Density, formation energy, lattice parameter a and minimum direct gap across crystals of space group P-3m1 that contain tellurium

Below you'll find density, formation energy, lattice parameter a and minimum direct gap for 11 crystals of space group P-3m1 that contain tellurium. These are calculated values. I used VASP 6.6.1 with rev-vdW-DF2.

| crystal | density (g/cm³) | formation energy (eV/atom) | a (Å) | minimum direct gap (eV) |
|---|---|---|---|---|
| Mg2Sc2Te2S3 | 3.502 | -1.2920 | 4.00 | 1.709 |
| Sc4GeTe7 | 5.436 | -1.0036 | 4.13 | 0.993 |
| Sc4CdTe7 | 5.570 | -1.0293 | 4.14 | 1.029 |
| Sc2GeSb2Te7 | 5.888 | -0.5619 | 4.20 | 0.494 |
| SnBi4Te7 | 7.454 | -0.2438 | 4.44 | 0.306 |
| CdBi4Te7 | 7.587 | -0.2406 | 4.42 | 0.282 |
| PbBi4Te7 | 7.732 | -0.2561 | 4.45 | 0.342 |
| Pb3Te2Se | 8.082 | -0.4505 | 4.52 | 0.632 |
| WMoTeSe3 | 8.212 | -0.4691 | 3.36 | 1.120 |
| WMoTe3Se | 8.494 | -0.2404 | 3.48 | 0.918 |
| WMoTe4 | 8.603 | -0.1544 | 3.54 | 0.913 |

The lattice parameter a ranges from 3.36 Å for WMoTeSe3 to 4.52 Å for Pb3Te2Se. Lattice parameter a and minimum direct gap tend to go opposite ways. Where the lattice parameter a is larger, the minimum direct gap is usually smaller. The trend breaks for Sc4CdTe7 and WMoTe4. Their lattice parameters a are 4.14 Å and 3.54 Å, their minimum direct gaps 1.029 eV and 0.913 eV. So Sc4CdTe7 has the larger lattice parameter a but a larger minimum direct gap. Of these crystals, 3 contain molybdenum. Their mean lattice parameter a is 3.46 Å, against 4.29 Å for the rest.